Crystals of three elements, computed density of states near the Fermi level and Fermi velocity

Calculations with revPBE in FLEUR gave density of states near the Fermi level and Fermi velocity for 8 crystals of three elements. The results are listed below. These calculations start from structures relaxed with another method, r2SCAN. The mean atomic mass follows directly from the formula. It was not calculated.

| crystal | structure | mean atomic mass (u) | DOS within 0.2 eV of the Fermi level (states/eV per atom) | mean Fermi velocity (×10⁵ m/s) |
|---|---|---|---|---|
| InCuAg2 | P-6m2 | 98.53 | 0.270 | 10.55 |
| InCuPd2 | P-6m2 | 97.80 | 0.406 | 6.40 |
| TaInS2 | P-6m2 | 89.97 | 0.352 | 4.93 |
| GaInAs2 | R-3m | 83.60 | 0.564 | 7.68 |
| ZrTaC2 | R-3m | 74.05 | 0.286 | 7.24 |
| TaVC2 | R-3m | 63.98 | 0.415 | 4.83 |
| TiTaC2 | R-3m | 63.21 | 0.298 | 6.71 |
| GaAlAs2 | R-3m | 61.64 | 0.509 | 7.26 |

The Fermi velocity and the mean atomic mass show no clear relation in this table.